## Maximum atomic spin moment and maximum gap near the Fermi level, point defects in crystals that contain lithium

The maximum atomic spin moment and maximum gap near the Fermi level of 8 point defects in crystals that contain lithium were calculated with r2SCAN+rVV10, using the unnamed code, and are given in the table. Before these runs, each structure was relaxed with r2SCAN.

| crystal | crystal structure | defect | max. spin moment of an atom (μB) | max. gap near the Fermi level (eV) |
|---|---|---|---|---|
| Li4Nb3Mn3Te2O16 | Cm | Li vacancy (site 1 of 4), cell of 27 atoms | 4.06 | 0.8 |
| LiLa2FeO6 | R-3 | Fe vacancy, cell of 39 atoms | 2.45 | 0.7 |
| LiCr3O8 | Pnnm | O vacancy (site 1 of 3), cell of 47 atoms | 2.29 | 0.7 |
| Li2CuWMoO8 | P1 | Li vacancy (site 2 of 2), cell of 25 atoms | 0.93 | 1.2 |
| LiNbO3 | R3c | Lu-doped, cell of 40 atoms | 0.74 | 2.6 |
| LiCoO2 | R-3m | F interstitial, cell of 29 atoms | 0.40 | 1.0 |
| LiSiBO4 | I-4 | Sn-doped, cell of 35 atoms | 0.11 | 3.5 |
| LiF | rock salt | Li vacancy, cell of 31 atoms | 0.09 | 10.2 |

Maximum gap near the Fermi level tends to be smaller where maximum atomic spin moment is larger. One exception: the maximum atomic spin moment of the Li vacancy in Li4Nb3Mn3Te2O16 is larger than that of the O vacancy in LiCr3O8, 4.06 μB against 2.29 μB, yet its maximum gap near the Fermi level, 0.8 eV, is larger than 0.7 eV.